**Mean nearest-neighbour distance and density, calculated for crystals of the CsCl type that contain ruthenium**

This table holds calculated mean nearest-neighbour distance and density for 6 crystals of the CsCl type that contain ruthenium. The method was r2SCAN+SOC, and the program was the unnamed code. The mean atomic mass is not a calculated result but follows from the formula.

\begin{tabular}{lrrr}
\hline
crystal & mean nearest-neighbour distance (Å) & mean atomic mass (u) & density (g/cm³) \\
\hline
TaRu & 2.731 & 141.01 & 14.926 \\
NbRu & 2.736 & 96.99 & 10.219 \\
VRu & 2.586 & 76.01 & 9.479 \\
TiRu & 2.656 & 74.47 & 8.573 \\
RuSi & 2.523 & 64.58 & 8.675 \\
AlRu & 2.582 & 64.03 & 8.021 \\
\hline
\end{tabular}

Mean atomic mass and mean nearest-neighbour distance tend to rise together in this table. The tendency fails for TaRu and NbRu: mean atomic mass 141.01 u against 96.99 u, mean nearest-neighbour distance 2.731 Å against 2.736 Å. The crystal with the higher mean atomic mass, TaRu, has the smaller mean nearest-neighbour distance. At the ends of the mean nearest-neighbour distance range stand RuSi, with 2.523 Å, and NbRu, with 2.736 Å. In the series VRu 2.586 Å, NbRu 2.736 Å, TaRu 2.731 Å, one element moves down its group, and the mean nearest-neighbour distance does not change in one direction.